The table below lists the lattice parameter a, bulk modulus and elastic constant C11 of 17 crystals of space group P-3m1 that contain phosphorus. I calculate all values with PET-MAD-S 1.6 in UPET.

```
crystal	a (Å)	bulk modulus (GPa)	C11 (GPa)
V3WP4	3.154	187.52	291.1
ScTaP2	3.655	128.74	207.7
Li2LaYCu4P4	4.007	89.63	193.7
LiLaCu2P2	4.043	87.15	181.1
P3Se2S	3.731	85.05	121.5
GaIn2AsP2	3.814	75.80	93.2
Be2PbP2	3.706	71.90	142.5
AlIn2SbP2	3.809	70.77	117.5
SrCaCu2P2	4.052	70.02	159.4
Mg3P2	4.145	65.90	131.2
BaCaGa4P4	3.896	62.04	129.7
Ag3Bi2PSe6	4.031	61.30	99.3
CaCd2P2	4.292	58.69	115.9
SrMg2P2	4.299	53.77	114.3
BaCd2P2	4.420	53.72	101.6
BaSrMg4P4	4.331	52.25	106.1
SnP	4.084	40.30	65.0
```

Crystals with a larger lattice parameter a mostly have a lower bulk modulus, though not without exception. Compare Li2LaYCu4P4 with Be2PbP2. The lattice parameter a is 4.007 Å for Li2LaYCu4P4 and 3.706 Å for Be2PbP2. The bulk modulus is 89.63 GPa and 71.90 GPa. So Li2LaYCu4P4 has the larger lattice parameter a and yet the higher bulk modulus. LiLaCu2P2 and AlIn2SbP2 break the trend too: LiLaCu2P2 has the larger lattice parameter a (4.043 Å against 3.809 Å), yet its bulk modulus of 87.15 GPa is higher than the 70.77 GPa of AlIn2SbP2.